We calculated the band gap and effective electron mass of 8 crystals of space group Imm2 that contain selenium with GLLB-SC, running GPAW 26.7.0, and the values are set out in the table below. Before these calculations, the structures had been relaxed with a different method, r2SCAN. The mean atomic mass was derived from the formula of each crystal rather than from the calculations.

| crystal | mean atomic mass (u) | band gap (eV) | electron mass (mₑ) |
|---|---|---|---|
| Hg2PbTe2Se | 157.09 | 0.905 | 0.234 |
| Cd2HgSeS2 | 94.75 | 1.030 | 0.092 |
| ZnCd2Te2Se | 104.06 | 1.201 | 0.087 |
| Sn2SeS3 | 68.76 | 1.597 | 0.417 |
| ZnCd2SeS2 | 72.22 | 2.202 | 0.147 |
| BeCd2SeS2 | 62.82 | 2.876 | 0.201 |
| MgCd2SeS2 | 65.37 | 3.054 | 0.208 |
| MgZn2Se3 | 65.33 | 3.069 | 0.163 |

The largest band gap in the table was that of MgZn2Se3, 3.069 eV, and the smallest was that of Hg2PbTe2Se, 0.905 eV. Where the band gap was larger, the mean atomic mass was mostly lower. An exception was found in ZnCd2Te2Se and Cd2HgSeS2. Although the band gap was larger for ZnCd2Te2Se (1.201 eV) than for Cd2HgSeS2 (1.030 eV), the mean atomic mass of ZnCd2Te2Se was higher: 104.06 u against 94.75 u.